For 8 crystals of space group F-43m we computed the band gaps at the LDA level in GPAW. The results are given in the following table. All calculations start from structures relaxed with r2SCAN. We list the mean atomic mass for reference. It is taken from the formula rather than computed. One limit to keep in mind: calculations of this kind do not show whether a crystal can be made, and some of these exist only on paper.

| crystal | mean atomic mass (u) | band gap (eV) |
|---|---|---|
| KSrZrNbO6 | 40.68 | 2.29 |
| CsRbPtI6 | 130.54 | 0.35 |
| BaNaHfNbO6 | 52.77 | 2.37 |
| NaCaHfNbO6 | 43.05 | 2.44 |
| ZnCdRh4O8 | 51.24 | 0.60 |
| BaSrTiNbO6 | 46.17 | 0.00 |
| TiAlPt4 | 142.53 | 0.00 |
| ZrSiO4 | 30.55 | 4.88 |

Broadly speaking, the crystals whose band gap is larger are the ones whose mean atomic mass is lower. For BaNaHfNbO6 against BaSrTiNbO6 it works the other way: the larger band gap belongs to BaNaHfNbO6 (2.37 eV against 0.00 eV), but the mean atomic mass of BaNaHfNbO6 is higher (52.77 u against 46.17 u).